**Minimum optical phonon frequency and isotopically pure lattice thermal conductivity at 300 K in crystals that contain indium**

Calculations with r2SCAN in the unnamed plane-wave code provide the minimum optical phonon frequency and isotopically pure lattice thermal conductivity at 300 K of the 9 crystals that contain indium compiled below.

```json
[
  {"crystal": "Al5InN6", "structure": "P3m1", "min. optical phonon at Γ (cm⁻¹)": 78.91, "lattice thermal conductivity at 300 K, single isotopes (W/(m K))": 106.5},
  {"crystal": "Al3InAs4", "structure": "Pmm2", "min. optical phonon at Γ (cm⁻¹)": 64.91, "lattice thermal conductivity at 300 K, single isotopes (W/(m K))": 26.3},
  {"crystal": "AlGa2InP4", "structure": "P3m1", "min. optical phonon at Γ (cm⁻¹)": 54.61, "lattice thermal conductivity at 300 K, single isotopes (W/(m K))": 41.9},
  {"crystal": "InN", "structure": "R3m", "min. optical phonon at Γ (cm⁻¹)": 53.84, "lattice thermal conductivity at 300 K, single isotopes (W/(m K))": 83.0},
  {"crystal": "Al2In2As3P", "structure": "Amm2", "min. optical phonon at Γ (cm⁻¹)": 51.07, "lattice thermal conductivity at 300 K, single isotopes (W/(m K))": 22.7},
  {"crystal": "AlGa2In2P5", "structure": "R3m", "min. optical phonon at Γ (cm⁻¹)": 44.95, "lattice thermal conductivity at 300 K, single isotopes (W/(m K))": 33.3},
  {"crystal": "In2SbAs", "structure": "Pmn2_1", "min. optical phonon at Γ (cm⁻¹)": 40.31, "lattice thermal conductivity at 300 K, single isotopes (W/(m K))": 11.4},
  {"crystal": "Al2GaIn2As5", "structure": "R3m", "min. optical phonon at Γ (cm⁻¹)": 37.10, "lattice thermal conductivity at 300 K, single isotopes (W/(m K))": 19.3},
  {"crystal": "In6As5P", "structure": "P3m1", "min. optical phonon at Γ (cm⁻¹)": 29.22, "lattice thermal conductivity at 300 K, single isotopes (W/(m K))": 23.8}
]
```

A higher isotopically pure lattice thermal conductivity at 300 K generally goes with a higher minimum optical phonon frequency in this set. The tendency does not hold for InN relative to Al3InAs4: with 83.0 W/(m K) against 26.3 W/(m K), InN has the higher isotopically pure lattice thermal conductivity at 300 K, but its minimum optical phonon frequency of 53.84 cm⁻¹ is lower than that of Al3InAs4, 64.91 cm⁻¹. The lowest minimum optical phonon frequency in the table is that of In6As5P (29.22 cm⁻¹), and the highest minimum optical phonon frequency is that of Al5InN6 (78.91 cm⁻¹).